The volume per atom, formation energy and density shown in the table for 12 crystals that contain tungsten are not measured but computed, using PBEsol as implemented in Quantum ESPRESSO. The mean atomic mass given in the table is not a result of the calculations but follows directly from the chemical formula.

```
crystal,structure,volume per atom (Å³),mean atomic mass (u),formation energy (eV/atom),density (g/cm³)
Ti4WC2N3,R3m,9.635,44.1,-1.286,7.61
WMoSi4,I4_1/amd,13.304,65.4,-0.526,8.16
Ti3Nb2WN6,Cmmm,9.834,49.8,-1.388,8.41
WMoO4,P2_1/c,10.887,57.3,-1.988,8.74
TiWN2,R-3m,9.610,64.9,-1.028,11.22
Nb2W2C3,I4/mmm,11.763,84.2,-0.240,11.89
TaWC2,P3m1,13.138,97.2,0.317,12.29
ZrW2N3,P-3m1,10.521,83.5,-0.663,13.18
Hf2WMoN4,P-6m2,10.595,86.6,-1.016,13.57
VW3N4,P-6m2,9.673,82.3,-0.607,14.13
RuWN,P4/nmm,11.353,99.6,-0.146,14.57
NbW7,P-4m2,16.141,172.5,0.076,17.74
```

On the whole, the formation energy and the mean atomic mass rise together: where the formation energy is higher, the mean atomic mass is mostly higher too, with some exceptions. WMoSi4 and Hf2WMoN4 run against this tendency. WMoSi4 has the higher formation energy (-0.526 eV/atom against -1.016 eV/atom), while its mean atomic mass of 65.4 u is lower than the 86.6 u of Hf2WMoN4. The 3 crystals that contain titanium have a mean formation energy of -1.234 eV/atom, compared with -0.533 eV/atom for the remaining ones. A calculation of this sort does not establish that a crystal can be made, and some of the crystals considered here exist only on paper.